# Computed minimum direct gap and volume per atom of crystals that contain oxygen

We consider 15 crystals that contain oxygen. Their minimum direct gap and volume per atom were computed in VASP at the PBEsol level and are listed below.

| crystal | minimum direct gap (eV) | volume per atom (Å³) |
|---|---|---|
| GeO2 (I-42d) | 4.0 | 16.1 |
| HfSnO4 (F-43m) | 3.8 | 29.3 |
| Li2ZnO2 (P-3m1) | 3.3 | 8.7 |
| WMoPb2O8 (I-4) | 2.9 | 14.8 |
| Cd2B2O5 (P-1) | 2.6 | 11.7 |
| Ba3ZrTi2O9 (Pmm2) | 2.5 | 13.4 |
| SnO2 (P1) | 2.4 | 26.9 |
| PbTiO3 (Amm2) | 2.3 | 12.3 |
| Ti3SiO8 (C2/m) | 1.4 | 9.7 |
| TaAgO3 (Fd-3m) | 1.4 | 14.1 |
| Ba2ScTaO6 (Pmm2) | 1.2 | 13.8 |
| Ba2InSbO6 (Fm-3m) | 0.9 | 14.2 |
| Ta3VO10 (Cm) | 0.8 | 17.4 |
| RbLiSO (P3m1) | 0.8 | 22.2 |
| NbCuO3 (R-3c) | 0.4 | 10.9 |

In this table, the minimum direct gap and the volume per atom show no clear relation. The minimum direct gap spans a range from 0.4 eV for NbCuO3 to 4.0 eV for GeO2.